Maximum zone-centre phonon frequency without LO shift and elastic constant C44 computed for crystals that contain fluorine

For 12 crystals that contain fluorine, the maximum zone-centre phonon frequency without LO shift and elastic constant C44 were calculated with PBE in VASP 6.6.1 and collected in the table below.

| crystal | structure | max. phonon at Γ, no LO shift (cm⁻¹) | C44 (GPa) |
|---|---|---|---|
| BaNaGaF6 | P312 | 495.8 | 29 |
| NaLi2F3 | I4/mmm | 464.0 | 28 |
| BaF2 | fluorite | 236.4 | 23 |
| CaPbF4 | P4/mmm | 351.8 | 23 |
| CdF2 | fluorite | 284.5 | 18 |
| ZrNiF6 | Fm-3m | 640.6 | 17 |
| CsHgF3 | cubic perovskite | 319.9 | 13 |
| NaTiTlF6 | F-43m | 574.6 | 12 |
| Cs2ClF | R-3m | 163.4 | 10 |
| LiCdF3 | cubic perovskite | 445.1 | 7 |
| RbKGeF6 | P3m1 | 560.3 | 4 |
| Cs2PbF6 | Fm-3m | 466.4 | 4 |

The elastic constant C44 and the maximum zone-centre phonon frequency without LO shift showed no evident connection among these crystals. Divided into the 3 crystals that contain sodium and the remaining ones, the table gave mean values of elastic constant C44 of 23 GPa and 13 GPa. These calculations gave no evidence on whether all the crystals can be made, and some are known only on paper.